# Crystals that contain platinum: mean nearest-neighbour distance and formation energy

Here we collect 14 crystals that contain platinum. For each, the mean nearest-neighbour distance and formation energy were calculated with r2SCAN-L, using VASP.

\begin{tabular}{lrrr}
\hline
crystal & structure & mean nearest-neighbour distance (Å) & formation energy (eV/atom) \\
\hline
NbPt & R-3m & 2.8585 & -0.330 \\
Pt7Sn & Fm-3m & 2.8405 & -0.177 \\
TaAg2Pt2 & Cm & 2.7563 & -0.222 \\
TiPt & Pmma & 2.7527 & -0.900 \\
Cd8CuPt3 & Pm-3m & 2.7507 & -0.185 \\
TiPt & CsCl type & 2.7484 & -0.760 \\
Cd8Cu3Pt & Pm-3m & 2.7295 & 0.005 \\
NbInPt & half-Heusler & 2.7134 & -0.457 \\
ZrPtGe & half-Heusler & 2.6819 & -1.000 \\
Ta3Pt & Pm-3n & 2.6688 & -0.381 \\
Cu3AgPt2 & P3m1 & 2.6259 & -0.067 \\
V7Pt & Im-3m & 2.5974 & -0.205 \\
Al3NiPtRu & P4mm & 2.5516 & -0.792 \\
Ni2Pt2SiGe & P4mm & 2.3571 & -0.453 \\
\hline
\end{tabular}

The formation energy does not follow the mean nearest-neighbour distance in any clear way across this table.